For 6 crystals of space group Imm2, lattice parameter a and estimated Vickers hardness were calculated with SevenNet-0+D3(BJ), using SevenNet. The table gives the results.

| crystal | a (Å) | estimated Vickers hardness (GPa) |
|---|---|---|
| In5Sb4As | 4.56 | 1.8 |
| Al2InSb3 | 4.44 | 2.2 |
| Al5Sb4As | 4.27 | 2.9 |
| Al2InAs3 | 4.09 | 3.7 |
| Al2InP3 | 3.94 | 4.8 |
| Al2Ga2InP5 | 3.90 | 4.2 |

The table shows a tendency: a higher estimated Vickers hardness goes mostly with a smaller lattice parameter a. Al2InP3 and Al2Ga2InP5 go against this. Al2InP3 has the higher estimated Vickers hardness (4.8 GPa against 4.2 GPa), yet its lattice parameter a is larger: 3.94 Å against 3.90 Å.